## Electron affinity and minimum direct gap of films that contain potassium

Below, 8 films that contain potassium are listed together with their electron affinity and minimum direct gap. All values were computed in the unnamed plane-wave code with r2SCAN. The calculations were performed on structures relaxed beforehand with PBE.

| crystal | crystal structure | film | electron affinity (eV) | minimum direct gap (eV) |
|---|---|---|---|---|
| KSbSe2(001) | P2/c | 6.3 Å | 3.7 | 1.3 |
| K2NaAlAs2(010) | Ibam | 15.1 Å | 0.9 | 1.4 |
| K6Au6Ge3Te4Se8(010) | – | 10 Å, Te at the surface | 3.7 | 1.6 |
| K6Au6Ge3Se8S4(010) | – | 10 Å, S at the surface | 3.5 | 1.9 |
| K2Au2GeSe4(010) | Fddd | 7.0 Å | 3.2 | 2.2 |
| KSbO3(11-20) | R-3 | 11.0 Å | 3.8 | 2.8 |
| KLaHf2O6(100) | Imm2 | 5.9 Å | 1.6 | 4.2 |
| KBrO3(11-20) | R3m | 12.1 Å | 2.1 | 4.7 |

No clear relation between minimum direct gap and electron affinity is apparent in this table.